# Films with (001) faces: mean nearest-neighbour distance, ionisation energy and band gap

Set out below are the mean nearest-neighbour distance, ionisation energy and band gap of 10 films with (001) faces. Every value was calculated with SIESTA, using optB88-vdW.

```
crystal        crystal structure                     film  mean nearest-neighbour distance (Å)  ionisation energy (eV)  band gap (eV)
BaSrPdO3(001)                  –  13 Å, Ba at the surface                               2.2249                     2.1          0.181
SrCa2S3(001)                   –   9 Å, Ca at the surface                               2.8977                     4.9          2.597
ZrO2(001)               I4_1/amd                   13.3 Å                               2.0872                     5.9          2.960
Sr2PdO3(001)                   –  13 Å, Sr at the surface                               2.1953                     2.7          0.252
RbHgSe(001)                    –   7 Å, Rb at the surface                               2.9632                     2.9          1.172
TlHgSe(001)                    –   7 Å, Tl at the surface                               2.9508                     4.2          0.658
SrCaPdO3(001)                  –  13 Å, Ca at the surface                               2.1675                     3.6          0.508
CaCl2(001)                  Pnnm                   10.3 Å                               2.6732                     6.8          5.099
KHgSe(001)                     –    7 Å, K at the surface                               2.9501                     3.4          1.129
CsHgSe(001)                    –   7 Å, Cs at the surface                               2.9755                     2.3          1.256
```

The ionisation energy and the band gap broadly rise together: where the one is higher, the other is usually larger as well. Compare SrCaPdO3(001) with CsHgSe(001). With 3.6 eV against 2.3 eV, SrCaPdO3(001) has a higher ionisation energy, yet its band gap of 0.508 eV is smaller than the 1.256 eV of CsHgSe(001). A similar departure is seen for TlHgSe(001) relative to RbHgSe(001): with an ionisation energy of 4.2 eV against 2.9 eV, TlHgSe(001) has the higher value, and yet its band gap is smaller, 0.658 eV compared with 1.172 eV for RbHgSe(001).